Computed maximum atomic spin moment and maximum gap near the Fermi level of some point defects in crystals that contain chlorine

Here we compare 9 point defects in crystals that contain chlorine by their maximum atomic spin moment and maximum gap near the Fermi level. The values are not measured but calculated, with PBEsol in CP2K.

\begin{tabular}{lrrrr}
\hline
crystal & crystal structure & defect & max. spin moment of an atom (μB) & max. gap near the Fermi level (eV) \\
\hline
KCl & rock salt & Te-doped, cell of 32 atoms & 0.8 & 3.35 \\
BaSrIClF2 & Pm & 25\% Te & 0.8 & 2.74 \\
Cs2AlAgCl6 & Fm-3m & Ag vacancy, cell of 39 atoms & 0.1 & 2.51 \\
LaB2ClO4 & P-1 & Ge-doped, cell of 32 atoms & 0.6 & 2.42 \\
Cs2BrCl & P4/mmm & O-doped, cell of 32 atoms & 0.9 & 1.98 \\
ZrHfN2Cl2 & – & In-doped, sheet, cell of 24 atoms & 0.7 & 1.52 \\
Sc2BiClO4 & P4/mmm & Cl vacancy, cell of 31 atoms & 0.5 & 1.27 \\
BaCSNCl & P2\_1/m & N-on-C antisite, cell of 30 atoms & 0.4 & 1.10 \\
CrClO & – & 25\% N, sheet & 2.9 & 0.69 \\
\hline
\end{tabular}

Of all the crystals listed, CrClO with 25% N has the largest maximum atomic spin moment (2.9 μB) and the Ag vacancy in Cs2AlAgCl6 the smallest (0.1 μB). Ordering the crystals by maximum gap near the Fermi level does not bring any evident order to their maximum atomic spin moment. The 3 crystals that contain oxygen have a mean maximum atomic spin moment of 1.3 μB, the others one of 0.6 μB.